In the table, calculated values of the outward shift of the neighbours and maximum shift of a host atom are given for 13 point defects in crystals that contain cobalt. The calculations were performed with LAMMPS at the EAM level.

| crystal | crystal structure | defect | mean outward shift of neighbours (Å) | max. shift of a host atom (Å) |
|---|---|---|---|---|
| Co2NiPt | Pmmm | Ni-on-Co antisite, cell of 32 atoms | -0.002 | 0.005 |
| FeCo2Pt | Pmmm | Co-on-Pt antisite, cell of 32 atoms | -0.029 | 0.039 |
| CoCu | R-3m | Co vacancy, cell of 31 atoms | -0.029 | 0.043 |
| CoAg | R-3m | Co-on-Ag antisite, cell of 32 atoms | -0.051 | 0.070 |
| Co | I4/mmm | Co vacancy, +2.4% biaxial strain in the (001) plane, cell of 26 atoms | -0.016 | 0.024 |
| FeCo8Ni3 | P-31m | Fe-on-Ni antisite (site 1 of 2), cell of 36 atoms | -0.001 | 0.008 |
| Fe7Co | Im-3m | Fe vacancy (next to 2 Co and 6 Fe), cell of 31 atoms | -0.057 | 0.058 |
| Fe4Co3Pd | Im-3m | Fe vacancy, cell of 31 atoms | -0.105 | 0.207 |
| Co3W | P6_3/mmc | Co-on-W antisite, cell of 24 atoms | -0.037 | 0.545 |
| Fe2CoNi4Pd | Pmmm | Ni vacancy (site 1 of 3), cell of 31 atoms | -0.024 | 0.067 |
| FeCo | CsCl type | Fe-on-Co antisite, cell of 32 atoms | -0.002 | 0.002 |
| CoNi3Pd4 | R-3m | Ni-on-Co antisite, cell of 32 atoms | 0.003 | 0.005 |
| Al5Co | P2/m | Co vacancy, +2% biaxial strain in the (001) plane, cell of 23 atoms | -0.025 | 0.193 |

The largest maximum shift of a host atom in the table is found for the Co-on-W antisite in Co3W (0.545 Å), and the smallest for the Fe-on-Co antisite in FeCo (0.002 Å). Crystals with a larger outward shift of the neighbours tend to have a smaller maximum shift of a host atom. The Co vacancy in Al5Co goes against this: its outward shift of the neighbours is larger than that of the Fe vacancy in Fe7Co (-0.025 Å against -0.057 Å), yet its maximum shift of a host atom is larger (0.193 Å against 0.058 Å).